This table gives calculated substitution energy, change in volume per atom and gap between filled and empty levels for 12 nitrogen-doped crystals that contain oxygen. The method is r2SCAN, and the program is VASP.

\begin{tabular}{lrrrrr}
\hline
crystal & crystal structure & defect & substitution energy (eV) & change in volume (\%) & gap between filled and empty levels (eV) \\
\hline
Ag2O & Pn-3m & N-doped, cell of 24 atoms & 3.15 & -0.938 & 0.00 \\
Al6O & R-3m & N-doped, cell of 28 atoms & 3.47 & 0.498 & 0.00 \\
ZnCdO2 & P3m1 & N-doped, cell of 32 atoms & 4.71 & -0.088 & 0.00 \\
NaTlO2 & R-3m & N-doped, cell of 28 atoms & 4.69 & 0.740 & 0.55 \\
Na2MoO4 & spinel & N-doped, cell of 28 atoms & 5.17 & 0.981 & 0.87 \\
NaLaZr2O6 & Imm2 & N-doped, cell of 30 atoms & 5.36 & 0.759 & 1.40 \\
SiGeO4 & Cmmm & N-doped, cell of 24 atoms & 4.42 & 0.998 & 1.55 \\
GeSn3O8 & Immm & N-doped, cell of 24 atoms & 4.39 & 0.926 & 1.64 \\
SiO2 & P4\_2/mnm & N-doped, cell of 24 atoms & 4.64 & 0.908 & 1.68 \\
Zr3TiO8 & I-42m & N-doped, cell of 24 atoms & 5.09 & 1.443 & 1.93 \\
Cs3TaO8 & I-42m & N-doped, cell of 24 atoms & 2.60 & 0.819 & 2.23 \\
GeO2 & Pbcn & N-doped, cell of 24 atoms & 4.21 & 0.920 & 2.24 \\
\hline
\end{tabular}

As a rule, though not without exceptions, a larger gap between filled and empty levels goes with a larger change in volume per atom in this table. Compare N-doped Cs3TaO8 with N-doped Na2MoO4: a larger gap between filled and empty levels for N-doped Cs3TaO8 (2.23 eV against 0.87 eV) comes with a smaller change in volume per atom (0.819 % against 0.981 %). Of all entries, N-doped Zr3TiO8 shows the largest change in volume per atom and N-doped Ag2O the smallest change in volume per atom. Defect energies here are for neutral defects, with atoms exchanged against the pure elements.